Using PW91 in SIESTA 5.4.2, I worked out the density of states near the Fermi level and work function for 16 films with (110) faces, and these calculated values make up the table below. The geometries come from an earlier relaxation with PBE.

```
crystal	crystal structure	film	DOS within 0.2 eV of the Fermi level (states/eV per atom)	work function (eV)
RuSi(110)	CsCl type	6.2 Å	0.5	4.7
FeCoPd2(110)	Pmmm	8.8 Å	1.0	4.7
AlPt(110)	P2_13	10.4 Å	0.4	4.5
MnCoNi2(110)	Pmmm	8.3 Å	1.0	4.4
MnAlAu2(110)	Heusler	6.8 Å	0.5	4.4
WMoSi3Ge(110)	P4mm	9.2 Å	0.5	4.2
Mo(110)	bcc	13.4 Å	0.8	4.2
TiMoSi4(110)	F222	6.1 Å	0.6	4.1
Ta2NbRu3(110)	P4/mmm	4.3 Å	1.1	4.1
ZrTiC2(110)	P4/mmm	20.5 Å	0.1	3.9
LiInCdNi(110)	F-43m	4.5 Å	0.6	3.5
HfCo(110)	CsCl type	4.5 Å	0.8	3.5
Ti2CN(110)	P4/mmm	10.7 Å	0.3	3.4
HfTiSi2(110)	P2_1/m	9.0 Å	0.7	3.1
HfSi2(110)	Cmcm	10.7 Å	0.3	3.0
LaNiSi(110)	I4_1md	4.4 Å	0.9	2.6
```

- I could not find a clear connection between the work function and the density of states near the Fermi level in these results.
- Looking at the density of states near the Fermi level, the two ends of the range are Ta2NbRu3(110) at 1.1 states/eV per atom and ZrTiC2(110) at 0.1 states/eV per atom.
- For the 3 crystals that contain cobalt, the average density of states near the Fermi level comes to 0.9 states/eV per atom, against 0.6 states/eV per atom for the remaining crystals.